## Data set: sheets that contain selenium and their ionisation energy, electron affinity and minimum direct gap

Each row of the table is one of 7 sheets that contain selenium. The columns give ionisation energy, electron affinity and minimum direct gap, calculated with HSEsol and the program VASP 6.6.1. All crystal structures had been optimized with PBE before the calculations.

```
crystal,ionisation energy (eV),electron affinity (eV),minimum direct gap (eV)
Sn4Te3Se,4.58,3.4,1.142
Bi2Sb2Te3SeS2,5.76,4.8,1.184
Hf2Se3S,6.28,4.9,1.396
SiSe2,6.23,5.1,1.765
MoSe2,5.83,3.9,1.953
GaInSeS,6.61,4.5,2.134
Al2SeS,6.59,3.9,3.441
```

Look at the column for the minimum direct gap. Its largest entry, 3.441 eV, is that of Al2SeS. Its smallest entry, 1.142 eV, is that of Sn4Te3Se. Next we compare the ionisation energy with the minimum direct gap. Crystals with a higher ionisation energy mostly have a larger minimum direct gap as well. Hf2Se3S and MoSe2 run against this tendency. Although Hf2Se3S has the higher ionisation energy (6.28 eV, compared with 5.83 eV for MoSe2), its minimum direct gap of 1.396 eV is smaller than the 1.953 eV of MoSe2. Take GaInSeS (ionisation energy 6.61 eV) and Al2SeS (ionisation energy 6.59 eV). These values are close. The minimum direct gaps, 2.134 eV and 3.441 eV, are not.